This table holds calculated maximum atomic spin moment and band gap on the k-point mesh for 7 crystals that contain fluorine. I ran the calculations in VASP at the r2SCAN level. The crystal structures come from an earlier relaxation with PBE+U. A gap below 0.1 eV counts as zero. No calculation was needed for the mean atomic mass, since the formula fixes it.

| crystal | max. spin moment of an atom (μB) | gap on the k-point mesh (eV) | mean atomic mass (u) |
|---|---|---|---|
| RbScCo2F10 (Pmma) | 3.2 | 1.11 | 31 |
| CsK2Ni2F9 (P6_3/mmc) | 1.0 | 0.00 | 36 |
| Rb4Mn3ZnF12 (Im-3m) | 4.6 | 2.81 | 40 |
| RbNiF3 (P6_3/mmc) | 1.7 | 3.24 | 40 |
| CsKNiF4 (P4/mmm) | 1.7 | 2.84 | 44 |
| Fe3Sb4O6F6 (I-43m) | 3.7 | 0.00 | 46 |
| CoAuSnF7 (Cmcm) | 2.8 | 0.11 | 51 |

There is no clear tendency linking the maximum atomic spin moment with the mean atomic mass among these crystals. The maximum atomic spin moment of Rb4Mn3ZnF12, 4.6 μB, is the largest in the table, and that of CsK2Ni2F9, 1.0 μB, is the smallest. Averaged over the 3 crystals that contain nickel, the maximum atomic spin moment is 1.5 μB. For the rest it is 3.6 μB.